### Computed change in volume per atom and distance to the site's neighbours of point defects in crystals that contain hafnium

We calculated the change in volume per atom and distance to the site's neighbours of 10 point defects in crystals that contain hafnium with GFN1-xTB, using tblite, and collected the results in the table below.

| crystal | crystal structure | defect | change in volume (%) | mean distance to neighbours (Å) |
|---|---|---|---|---|
| HfTi6N7 | I4/mmm | 14.3% S | 12.911 | 2.647 |
| HfTi4CN4 | R3m | 8.33% Se | 5.622 | 2.455 |
| HfTi5N6 | P2/m | 10% Pb | 4.550 | 2.397 |
| HfTi3C3N | R3m | Bi-doped, cell of 32 atoms | 1.131 | 2.338 |
| HfTi3N4 | R-3m | Bi-doped, cell of 32 atoms | 1.803 | 2.338 |
| HfTi3CN3 | R3m | Bi-doped, cell of 32 atoms | 1.814 | 2.334 |
| HfTi4N4 | I4/m | Bi-doped, cell of 36 atoms | 2.407 | 2.292 |
| HfTi7N8 | C2/m | 12.5% O | 0.669 | 2.151 |
| HfTi4N5 | R-3m | 6.67% C | 0.656 | 2.097 |
| HfSi5C6 | Pm | N-doped, cell of 24 atoms | -0.546 | 1.986 |

The data showed a general tendency for the change in volume per atom to be larger where the distance to the site's neighbours was larger. Against this tendency, the distance to the site's neighbours of Bi-doped HfTi3C3N (2.338 Å) exceeded that of Bi-doped HfTi4N4 (2.292 Å), while the change in volume per atom of Bi-doped HfTi3C3N, at 1.131 %, was smaller than that of Bi-doped HfTi4N4, at 2.407 %. The extremes of the change in volume per atom were 12.911 % for HfTi6N7 with 14.3% S and -0.546 % for N-doped HfSi5C6.